Work function and surface energy of films that contain nitrogen

Listed are 12 films that contain nitrogen with their work function and surface energy, as calculated with PBEsol in GPAW.

```
crystal	crystal structure	film	work function (eV)	surface energy (J/m²)
MgAgN(010)	Pnma	7.1 Å	4.32	1.225
LuN(001)	rock salt	14.1 Å	3.17	1.314
SrVN2(010)	P2_1/c	7.3 Å	2.96	1.518
Hf4CN(010)	Cmmm	11.3 Å	3.47	2.361
HfTi3N2(010)	Amm2	3.5 Å	3.81	2.410
Ti2NO(11-20)	R-3m	6.0 Å	3.05	2.623
HfTiN(100)	Pmn2_1	4.7 Å	3.54	2.662
YN(110)	rock salt	5.1 Å	2.85	2.708
Ti2N(001)	rutile	7.5 Å	3.20	3.006
V2N(110)	I4_1/amd	7.0 Å	3.64	3.088
TaNbN2(100)	Imm2	5.9 Å	4.26	3.297
Ti3CN2(010)	C2/c	4.5 Å	3.88	3.648
```

The work function and the surface energy show no clear relation in this table. The highest surface energy is found for Ti3CN2(010) and the lowest surface energy for MgAgN(010), at 3.648 J/m² and 1.225 J/m².